Crystals that contain tin: calculated density, volume per atom and density of states near the Fermi level

For this exercise we take 8 crystals that contain tin and tabulate their density, volume per atom and density of states near the Fermi level, values that were calculated with revPBE using GPAW 26.7.0.

| crystal | density (g/cm³) | volume per atom (Å³) | DOS within 0.2 eV of the Fermi level (states/eV per atom) |
|---|---|---|---|
| MgSnSe2 (P4/mmm) | 4.95 | 25.23 | 0.1 |
| Ge3Sn4 (C2/m) | 6.31 | 26.03 | 0.5 |
| LiMgPtSn (F-43m) | 8.20 | 17.46 | 0.3 |
| Ni2CuSn (F-43m) | 9.04 | 13.76 | 0.6 |
| Ni2AgSn (F-43m) | 9.28 | 15.39 | 0.6 |
| Ni2AuSn (F-43m) | 11.55 | 15.57 | 0.7 |
| PtSn (NiAs type) | 12.34 | 21.11 | 0.4 |
| InAuPtSn (F-43m) | 12.58 | 20.64 | 0.5 |

If we order the crystals by density of states near the Fermi level, the volume per atom mostly decreases along the list, so a higher density of states near the Fermi level tends to come with a smaller volume per atom. One exception is Ge3Sn4 compared with LiMgPtSn. Its density of states near the Fermi level of 0.5 states/eV per atom exceeds the 0.3 states/eV per atom of LiMgPtSn, while its volume per atom of 26.03 Å³ is larger than the 17.46 Å³ of LiMgPtSn.